The table below lists the density, electron mean free path at 300 K and basal-plane phonon-limited resistivity at 300 K of 14 crystals of space group P-6m2 that contain nitrogen, all calculated at the r2SCAN level with the unnamed code.

```
crystal    density (g/cm³)  electron mean free path at 300 K (nm)  basal-plane phonon-limited resistivity at 300 K (μΩ cm)
Ti4AlSiN2            4.505                                   5.57                                                    19.91
Ti3MoN4              6.298                                   3.62                                                    49.90
NbVN2                7.329                                  11.58                                                    22.50
Nb4VC2N3             7.596                                   3.52                                                    35.31
Nb5C2N3              7.930                                   6.48                                                    15.61
Nb5MoN6              8.452                                   6.42                                                    35.20
Nb2Mo3N5             8.689                                   2.25                                                    58.95
HfNb5N6              9.316                                  10.59                                                    27.12
TiTaN2              10.592                                   4.20                                                    49.30
ZrTaN2              11.092                                   5.42                                                    39.80
TaNbCN              11.162                                   3.75                                                    25.93
Ti2W3N5             11.962                                   5.59                                                    40.72
Zr2W3N5             12.179                                   5.38                                                    41.33
HfTaN2              14.556                                   5.28                                                    41.39
```

The electron mean free path at 300 K is longest for NbVN2, with 11.58 nm, and shortest for Nb2Mo3N5, with 2.25 nm. A longer electron mean free path at 300 K tends to go with a lower basal-plane phonon-limited resistivity at 300 K in this table.

Compare Ti2W3N5 with TaNbCN: the electron mean free path at 300 K is longer for Ti2W3N5 (5.59 nm, against 3.75 nm), whereas the basal-plane phonon-limited resistivity at 300 K is higher (40.72 μΩ cm, against 25.93 μΩ cm). The tendency is also broken by HfTaN2 and Nb4VC2N3. Of the two, HfTaN2 has the longer electron mean free path at 300 K, 5.28 nm as against 3.52 nm, while its basal-plane phonon-limited resistivity at 300 K (41.39 μΩ cm) is nonetheless higher than that of Nb4VC2N3 (35.31 μΩ cm).